### Volume per atom, density and formation energy across a set of crystals of four elements

The table lists the volume per atom, density and formation energy of 12 crystals of four elements, all calculated with PBEsol in VASP.

```
crystal              volume per atom (Å³)  density (g/cm³)  formation energy (eV/atom)
Hf2Co4SiGe (P4/mmm)                  12.8             11.2                     -0.4122
Ta2Nb2V3N7 (C2/m)                     9.7              9.7                     -1.1715
GaCo3SnS2 (R-3m)                     14.2              7.2                     -0.4535
CoNi5Pd2Si8 (Pm)                     12.5              6.6                     -0.5913
YFeAsO (P4/nmm)                      14.9              6.6                     -1.9030
Ga2In2SbAs3 (P3m1)                   26.9              5.5                     -0.1399
ZnBeSn2As4 (I-42m)                   23.5              5.4                     -0.1513
AlGaIn3As5 (Cm)                      25.9              5.2                     -0.2563
Cd4AsPCl2 (P1)                       27.9              4.7                     -0.3667
AlGa5In2P8 (P3m1)                    21.4              4.1                     -0.3417
Al4Ga2As5P (P3m1)                    22.4              4.0                     -0.4028
ZrGePbO6 (P2)                        22.2              3.9                     -1.7857
```

At 27.9 Å³, the volume per atom of Cd4AsPCl2 is the largest in the set. That of Ta2Nb2V3N7, 9.7 Å³, is the smallest. Crystals with a higher formation energy mostly have a larger volume per atom as well. The tendency does not hold for Hf2Co4SiGe and ZrGePbO6. Of the two, Hf2Co4SiGe has the higher formation energy (-0.4122 eV/atom against -1.7857 eV/atom), while its volume per atom is smaller: 12.8 Å³ against 22.2 Å³. Of the entries, 3 contain cobalt, and their mean volume per atom is 13.2 Å³, compared with 21.6 Å³ for the remaining crystals.